# Results for sheets that contain oxygen: minimum direct gap and layer spacing

For 6 sheets that contain oxygen, the table gives the minimum direct gap and layer spacing as calculated with r2SCAN+D3(BJ)-ATM in the unnamed code.

| crystal | minimum direct gap (eV) | layer spacing (Å) |
|---|---|---|
| ZnH2O2 | 3.00 | 4.559 |
| MgZnH4O4 | 3.24 | 4.597 |
| ZnSn3O4 | 1.80 | 4.832 |
| Sn2O3 | 2.37 | 6.679 |
| NbBr2O | 1.31 | 6.820 |
| CdMoTeO6 | 3.59 | 9.052 |

No tendency connects the minimum direct gap with the layer spacing among these crystals. Of the crystals in the table, CdMoTeO6 has the largest layer spacing, 9.052 Å, and ZnH2O2 the smallest layer spacing, 4.559 Å.